Calculated volume per atom and density for crystals of space group P1 that contain sulfur

This entry collects volume per atom and density of 11 crystals of space group P1 that contain sulfur. We calculated everything with PBE, using VASP 6.6.1. The mean atomic mass doesn't depend on the calculations at all. It follows from the formula.

| crystal | mean atomic mass (u) | volume per atom (Å³) | density (g/cm³) |
|---|---|---|---|
| SnPb3S4 | 108.57 | 26.7 | 6.7 |
| W4HS8 | 76.37 | 20.2 | 6.3 |
| Sn3PbS4 | 86.45 | 25.9 | 5.5 |
| Sn2PbS3 | 90.13 | 27.1 | 5.5 |
| Sn4SeS3 | 81.25 | 27.0 | 5.0 |
| Zn3Se2S | 64.36 | 22.5 | 4.8 |
| ZrHf3S8 | 73.60 | 26.7 | 4.6 |
| Ti2GaS3 | 43.61 | 17.3 | 4.2 |
| Mg3Zn7S10 | 42.56 | 21.0 | 3.4 |
| Be3S5 | 23.42 | 16.7 | 2.3 |
| Na4AgS3 | 37.00 | 31.1 | 2.0 |

On the whole, crystals with a higher density also have a higher mean atomic mass, though not every pair follows this. Compare W4HS8 with Sn3PbS4: density is 6.3 g/cm³ and 5.5 g/cm³, mean atomic mass is 76.37 u and 86.45 u. So W4HS8 has the higher density but the lower mean atomic mass. Sn3PbS4 ends up less dense than W4HS8 even with heavier atoms. This is down to volume per atom, which is 25.9 Å³ for Sn3PbS4 and 20.2 Å³ for W4HS8. SnPb3S4 comes out with the highest density, 6.7 g/cm³. The lowest density belongs to Na4AgS3, at 2.0 g/cm³. On average, the density is 5.9 g/cm³ for the 3 crystals that contain lead and 4.1 g/cm³ for the others.